## Crystals of three elements, with longitudinal speed of sound, volume per atom, Poisson's ratio and elastic constant C13

Given below are longitudinal speed of sound, volume per atom, Poisson's ratio and elastic constant C13 of 9 crystals of three elements, as calculated with PET-OMat-S using UPET.

\begin{tabular}{lrrrr}
\hline
crystal & longitudinal speed of sound (km/s) & volume per atom (Å³) & Poisson's ratio & C13 (GPa) \\
\hline
LiIn2H6 (P321) & 3.361 & 11.99 & 0.3595 & 24.25 \\
TiWN (I4\_1md) & 5.536 & 12.32 & 0.3420 & 157.67 \\
TaVFe2 (P4/mmm) & 5.308 & 12.92 & 0.3417 & 167.65 \\
HfTiAg (I4mm) & 4.110 & 19.08 & 0.3166 & 93.34 \\
MnFeSe2 (P-3m1) & 4.902 & 16.19 & 0.3158 & 74.17 \\
RuWO4 (P-42\_1m) & 6.587 & 11.31 & 0.3103 & 167.59 \\
Al5InP6 (P3m1) & 6.944 & 21.73 & 0.2648 & 37.72 \\
GaIn2N3 (I4/mmm) & 6.154 & 12.11 & 0.2582 & 125.26 \\
V2Ir9W (R3m) & 5.577 & 14.31 & 0.2564 & 183.53 \\
\hline
\end{tabular}

LiIn2H6 has the highest Poisson's ratio in the table, at 0.3595. V2Ir9W has the lowest, at 0.2564. A higher Poisson's ratio mostly goes with a lower longitudinal speed of sound here. The trend is not followed by TiWN and HfTiAg. The Poisson's ratio of TiWN is higher (0.3420, against 0.3166 for HfTiAg), while the longitudinal speed of sound of TiWN, at 5.536 km/s, is higher than the 4.110 km/s of HfTiAg. One more exception concerns RuWO4 and V2Ir9W. The Poisson's ratio is higher for RuWO4 (0.3103) than for V2Ir9W (0.2564), while the longitudinal speed of sound of RuWO4 (6.587 km/s) is higher than that of V2Ir9W (5.577 km/s).